This memo covers 6 crystals of three elements. For each, extinction coefficient at 589 nm, band gap and reflectance at 589 nm were calculated with r2SCAN+rVV10, using VASP. Before these calculations, the structures were relaxed with HSE06.

| crystal | structure | extinction coefficient at 589 nm | band gap (eV) | reflectance at 589 nm (%) |
|---|---|---|---|---|
| Ca4H7F | P-43m | 0.1 | 1.49 | 10 |
| Mg2AsP7 | P1 | 0.3 | 0.63 | 32 |
| MgAs3P | Pc | 0.5 | 0.34 | 36 |
| MgAs2P2 | P2_1/c | 0.5 | 0.38 | 34 |
| CaHF | half-Heusler | 0.0 | 5.07 | 6 |
| Ca4H3F5 | P-43m | 0.0 | 5.28 | 6 |

For crystals that contain calcium (3 of them), the average reflectance at 589 nm is 7 %. For the others it is 34 %. In most cases, a higher reflectance at 589 nm goes with a smaller band gap.